All values in the table below are results of calculations with SevenNet-l3i5+D3(BJ) in SevenNet. They give the mean nearest-neighbour distance, density, bulk modulus and Young's modulus of 18 crystals that contain antimony.

| crystal | structure | mean nearest-neighbour distance (Å) | density (g/cm³) | bulk modulus (GPa) | Young's modulus (GPa) |
|---|---|---|---|---|---|
| Ta6NbSbN8O8 | P1 | 1.949 | 7.80 | 204.90 | 169.0 |
| Bi2Sb2Te5Se | Pm | 2.958 | 7.22 | 36.49 | 41.2 |
| HgSbAsO6 | P312 | 1.947 | 7.16 | 115.01 | 97.9 |
| Bi4Sb4Te10SeS | P1 | 2.954 | 7.14 | 36.60 | 40.8 |
| BiSbBr2O2 | Imma | 2.537 | 7.09 | 36.88 | 53.3 |
| InBi2SbTe4S2 | Pm | 2.870 | 7.05 | 34.96 | 42.5 |
| Bi2Sb2Te2Se3S | Cm | 2.852 | 6.97 | 38.58 | 41.8 |
| BiSb5Te7Se2 | Cm | 2.976 | 6.75 | 35.57 | 40.8 |
| Sb2Te2Se | C2/m | 2.933 | 6.46 | 31.83 | 39.9 |
| BiSb2AsTe4S2 | Cm | 2.736 | 6.31 | 27.05 | 32.2 |
| SbAsTe2S | C2/m | 2.651 | 6.05 | 34.86 | 41.0 |
| Sb2TeSe4 | C2/m | 2.715 | 5.18 | 12.87 | 20.5 |
| Sb2Se5 | C2/m | 2.671 | 5.08 | 14.66 | 23.6 |
| NaLiNbSbO6 | R3 | 2.008 | 5.00 | 141.61 | 206.2 |
| B5SbAs2P2 | Imm2 | 2.034 | 4.81 | 139.53 | 183.7 |
| Al5GaIn2Sb4As4 | P1 | 2.533 | 4.61 | 55.70 | 38.1 |
| Al5Ga2InSb4As4 | P1 | 2.526 | 4.54 | 58.56 | 40.6 |
| Mg3Sb2 | P-3m1 | 2.858 | 4.12 | 47.28 | 39.5 |

Crystals with a higher Young's modulus tend to have a higher bulk modulus as well. Of InBi2SbTe4S2 and Al5GaIn2Sb4As4, it is InBi2SbTe4S2 that has the higher Young's modulus (42.5 GPa, against 38.1 GPa for Al5GaIn2Sb4As4). Its bulk modulus, however, is lower: 34.96 GPa against 55.70 GPa. The 4 crystals that contain oxygen have a mean bulk modulus of 124.60 GPa. For the remaining crystals the mean is 43.18 GPa. The highest bulk modulus in the table belongs to Ta6NbSbN8O8, with 204.90 GPa, and the lowest to Sb2TeSe4, with 12.87 GPa.